Lattice parameter c and density of states near the Fermi level of crystals of the CdI2 type

Using VASP 6.6.1 and SCAN, the lattice parameter c and density of states near the Fermi level were calculated for 6 crystals of the CdI2 type, as listed in the table below.

```
crystal  c (Å)  DOS within 0.2 eV of the Fermi level (states/eV per atom)
WMo2      2.73                                                        0.5
PdTe2     5.06                                                        0.5
Co2Pd     6.22                                                        0.8
Al2Si     6.62                                                        0.4
Al2Ga     7.03                                                        0.4
Al2In     7.34                                                        0.4
```

The lattice parameter c mostly falls as the density of states near the Fermi level rises. It does not hold for Co2Pd and WMo2. Here the crystal with the higher density of states near the Fermi level, Co2Pd (0.8 states/eV per atom against 0.5 states/eV per atom), is also the one whose lattice parameter c is larger (6.22 Å against 2.73 Å).